**Band gaps for a set of crystals of space group P3m1**

In the table below are the band gaps of 13 crystals of space group P3m1. These values were not taken from elsewhere but calculated by us with PBEsol+U in VASP 6.6.1. The geometries entering these calculations come from an earlier relaxation with r2SCAN. No calculation stands behind the mean atomic mass, which we obtained from the formula of each crystal.

```json
[
  {"crystal": "TiSi2GeO8", "mean atomic mass (u)": 25.39, "band gap (eV)": 4.7},
  {"crystal": "Cd4Pb2Se3S3", "mean atomic mass (u)": 99.76, "band gap (eV)": 1.2},
  {"crystal": "Zn2Cd4Se3S3", "mean atomic mass (u)": 76.12, "band gap (eV)": 0.7},
  {"crystal": "Zn6Te3Se2S", "mean atomic mass (u)": 80.42, "band gap (eV)": 0.7},
  {"crystal": "Hg6Te3Se2S", "mean atomic mass (u)": 148.03, "band gap (eV)": 0.0},
  {"crystal": "Mg2Cd4Se3S3", "mean atomic mass (u)": 69.28, "band gap (eV)": 1.0},
  {"crystal": "MgZnSeS", "mean atomic mass (u)": 50.18, "band gap (eV)": 2.1},
  {"crystal": "Zn2CdSe2S", "mean atomic mass (u)": 72.20, "band gap (eV)": 1.2},
  {"crystal": "Cd4Hg2Se3S3", "mean atomic mass (u)": 98.66, "band gap (eV)": 0.0},
  {"crystal": "Zn5CdS6", "mean atomic mass (u)": 52.64, "band gap (eV)": 1.6},
  {"crystal": "Mn2Cd4Se3S3", "mean atomic mass (u)": 74.38, "band gap (eV)": 0.5},
  {"crystal": "Zn2BeSe2S", "mean atomic mass (u)": 54.96, "band gap (eV)": 2.1},
  {"crystal": "MgZn2O3", "mean atomic mass (u)": 33.84, "band gap (eV)": 1.7}
]
```

For the rest of the table the mean band gap is 2.7 eV, whereas for the 10 crystals that contain selenium it is 0.9 eV. On the whole, crystals with a higher mean atomic mass tend to have a smaller band gap, although the trend is not without exceptions. The comparison between Cd4Pb2Se3S3 and Mn2Cd4Se3S3 runs the other way. Although the mean atomic mass of Cd4Pb2Se3S3 is higher, at 99.76 u against 74.38 u, its band gap is larger, at 1.2 eV against 0.5 eV.